The density of states near the Fermi level, change in volume per atom and distance to the site's neighbours of 9 point defects in crystals that contain niobium appear in the table that follows. They come from calculations with PBE+D3(BJ), carried out in GPAW 26.7.0.

| crystal | crystal structure | defect | DOS within 0.4 eV of the Fermi level (states/eV per atom) | change in volume (%) | mean distance to neighbours (Å) |
|---|---|---|---|---|---|
| TaNbSeS3 | P3m1 | Sb-doped, cell of 24 atoms | 0.530 | 2.93 | 2.63 |
| NbMoS4 | P-6m2 | 25% Bi | 0.622 | 7.95 | 3.00 |
| NbMoSe3S | P3m1 | 16.7% Ta | 0.372 | 0.11 | 2.52 |
| NbWSeS3 | P3m1 | 8.33% Br | 0.310 | 0.01 | 2.60 |
| NbWTe2Se2 | P3m1 | I-doped, cell of 24 atoms | 0.330 | 0.58 | 2.82 |
| Nb4TeSe7 | P3m1 | Sb-doped, cell of 36 atoms | 0.685 | 2.23 | 2.81 |
| NbWS4 | P-6m2 | 6.25% Sb | 0.334 | 1.88 | 2.93 |
| Nb2W2Se5S3 | P3m1 | 20% Cl | 0.224 | -1.47 | 2.52 |
| NbSeS | R3m | 25% P | 0.602 | 0.59 | 2.44 |

- The change in volume per atom and the density of states near the Fermi level broadly rise together: the crystals with a larger change in volume per atom are, for the most part, those with a higher density of states near the Fermi level.
- Compare Sb-doped TaNbSeS3 with Sb-doped Nb4TeSe7. The change in volume per atom of Sb-doped TaNbSeS3 is larger (2.93 % against 2.23 %), while its density of states near the Fermi level is lower (0.530 states/eV per atom against 0.685 states/eV per atom).
- Taking the 4 crystals that contain tungsten on their own, we find a mean density of states near the Fermi level of 0.299 states/eV per atom. For the remainder the mean is 0.562 states/eV per atom.